Calculated mean nearest-neighbour distance, surface energy and work function for films with (110) faces

The following table gives the mean nearest-neighbour distance, surface energy and work function for 7 films with (110) faces. The values are results of LDA calculations run in Quantum ESPRESSO.

| crystal | crystal structure | film | mean nearest-neighbour distance (Å) | surface energy (J/m²) | work function (eV) |
|---|---|---|---|---|---|
| ZrHfC2(110) | P4/mmm | 6.9 Å | 2.249 | 2.07 | 4.1 |
| TiNiCu(110) | I4mm | 10.8 Å | 2.426 | 2.12 | 4.8 |
| CuPt(110) | P4mm | 7.7 Å | 2.511 | 2.32 | 5.6 |
| WMo4(110) | I4/m | 4.9 Å | 2.535 | 3.64 | 4.2 |
| AlRu(110) | CsCl type | 6.3 Å | 2.539 | 2.62 | 5.0 |
| Mo(110) | bcc | 11.0 Å | 2.623 | 3.30 | 4.8 |
| Ag(110) | fcc | 7.1 Å | 2.763 | 1.37 | 4.6 |

The surface energy ranges from 1.37 J/m² for Ag(110) to 3.64 J/m² for WMo4(110). Knowledge of the surface energy of a crystal in this table gives little indication of its work function.